Volume per atom, maximum atomic spin moment and formation energy of selected crystals of three elements

For 9 crystals of three elements, the volume per atom, maximum atomic spin moment and formation energy given below were computed with VASP 6.6.1 at the PBE+U level. Values of the mean atomic mass follow from the formula of each crystal and are not calculation results.

| crystal | volume per atom (Å³) | max. spin moment of an atom (μB) | formation energy (eV/atom) | mean atomic mass (u) |
|---|---|---|---|---|
| Ni3SeO6 (P2_1/c) | 9.9 | 1.8 | -1.12 | 35 |
| VCu8O6 (P6_3cm) | 12.8 | 1.8 | -0.77 | 44 |
| VBO3 (R-3c) | 9.4 | 1.9 | -2.73 | 22 |
| Li4MnF8 (P2) | 11.6 | 3.0 | -2.94 | 18 |
| Fe2MoO6 (P4_2/mnm) | 11.0 | 4.3 | -1.82 | 34 |
| K2Mn2F7 (Imma) | 15.8 | 4.6 | -3.00 | 29 |
| LiEuRh (Pnma) | 21.1 | 6.7 | -0.16 | 87 |
| Gd3In2As4 (Pnnm) | 27.2 | 6.9 | -0.85 | 111 |
| GdGa2Au2 (P4/nmm) | 20.4 | 7.0 | -0.61 | 138 |

A larger volume per atom is, for the most part, accompanied by a larger maximum atomic spin moment. A counterexample is given by VCu8O6 and Fe2MoO6. With a volume per atom of 12.8 Å³, VCu8O6 exceeds Fe2MoO6 (11.0 Å³) in this respect, but its maximum atomic spin moment, 1.8 μB, is smaller than the 4.3 μB found for Fe2MoO6. Crystals that contain oxygen, 4 in number, show a mean maximum atomic spin moment of 2.5 μB, whereas the others show a mean of 5.6 μB.